**Calculated band gap, electron affinity and ionisation energy of single layers that contain selenium**

We ran HSE06 calculations in VASP for 8 single layers that contain selenium. The table shows the resulting band gap, electron affinity and ionisation energy. Before the calculations, the structures were relaxed with PBEsol.

| crystal | band gap (eV) | electron affinity (eV) | ionisation energy (eV) |
|---|---|---|---|
| GaIn2Se3 | 2.599 | 3.53 | 6.129 |
| As2Te2Se | 1.376 | 3.90 | 5.277 |
| Sr2SbPSe6 | 2.634 | 4.05 | 6.682 |
| ScSb2Se4Br | 1.553 | 4.07 | 5.627 |
| Bi6Te6Se2S | 1.456 | 4.40 | 5.854 |
| Bi3SbTeSe5 | 1.214 | 4.82 | 6.036 |
| Zr8TeSe3S12 | 1.167 | 5.03 | 6.200 |
| Zr3TiSe8 | 0.606 | 5.17 | 5.772 |

In most cases, the crystal with the larger band gap has the smaller electron affinity. Compare ScSb2Se4Br and As2Te2Se. ScSb2Se4Br has a larger band gap (1.553 eV, against 1.376 eV for As2Te2Se), but a larger electron affinity (4.07 eV, against 3.90 eV).